**Mean nearest-neighbour distance and surface energy of films that contain lead**

Calculated values of the mean nearest-neighbour distance and surface energy follow for 8 films that contain lead. The method is PET-MAD-S 1.6, and the program is UPET 0.3.1.

| crystal | crystal structure | film | mean nearest-neighbour distance (Å) | surface energy (J/m²) |
|---|---|---|---|---|
| CdPbSeS(11-20) | R3m | 4.0 Å | 2.6021 | 0.17 |
| PbSe(001) | rock salt | 9.3 Å | 2.9955 | 0.31 |
| PdSn2Pb2(100) | P2/c | 18.1 Å | 2.8257 | 0.32 |
| InPb(11-20) | R-3m | 7.0 Å | 3.2071 | 0.33 |
| LiBe2GePb(100) | P4/nmm | 5.9 Å | 2.4076 | 0.48 |
| Pb5Se2S3(100) | Imm2 | 6.4 Å | 2.6852 | 0.52 |
| CaZrGa2Pb2(010) | Amm2 | 8.7 Å | 2.8623 | 0.79 |
| YAuPb(110) | half-Heusler | 4.8 Å | 2.8682 | 1.05 |

The mean nearest-neighbour distance ranges from 2.4076 Å for LiBe2GePb(100) to 3.2071 Å for InPb(11-20). For these crystals, the mean nearest-neighbour distance gives no clear indication of the surface energy.